For 10 crystals of three elements we calculated the effective electron mass and band gap with r2SCAN+rVV10, using the unnamed plane-wave code, and the results are collected in the following table. We took the crystal structures as relaxed beforehand with r2SCAN. The column with the mean atomic mass needs no calculation, since the formula fixes it.

```
crystal,electron mass (mₑ),band gap (eV),mean atomic mass (u)
Si3Sn9O16 (C222),0.492,1.5,50.31
MnCd3Te4 (Pmm2),0.142,1.4,112.82
MnCd3S4 (Pmm2),0.203,1.5,65.05
AlGa4N5 (R3m),0.198,2.5,37.59
MgZnSe2 (R-3m),0.235,0.9,61.91
MnCd3Se4 (Pmm2),0.136,1.2,88.51
AlGa4Sb5 (R3m),0.035,0.5,91.47
AlGa4P5 (R3m),0.352,1.8,46.07
MnNiF6 (R-3),4.239,1.9,28.45
AlGa4As5 (R3m),0.065,1.1,68.05
```

The largest effective electron mass belongs to MnNiF6 (4.239 mₑ). The smallest effective electron mass belongs to AlGa4Sb5 (0.035 mₑ). The effective electron mass and the mean atomic mass mostly move in opposite directions here. Not every pair fits. Si3Sn9O16 has an effective electron mass of 0.492 mₑ and AlGa4N5 one of 0.198 mₑ, so the effective electron mass of Si3Sn9O16 is larger, but the mean atomic mass of Si3Sn9O16 is higher: 50.31 u, compared with 37.59 u for AlGa4N5. Along MnCd3S4 0.203 mₑ, MnCd3Se4 0.136 mₑ, MnCd3Te4 0.142 mₑ, where a single element moves down its group, the effective electron mass follows no steady direction.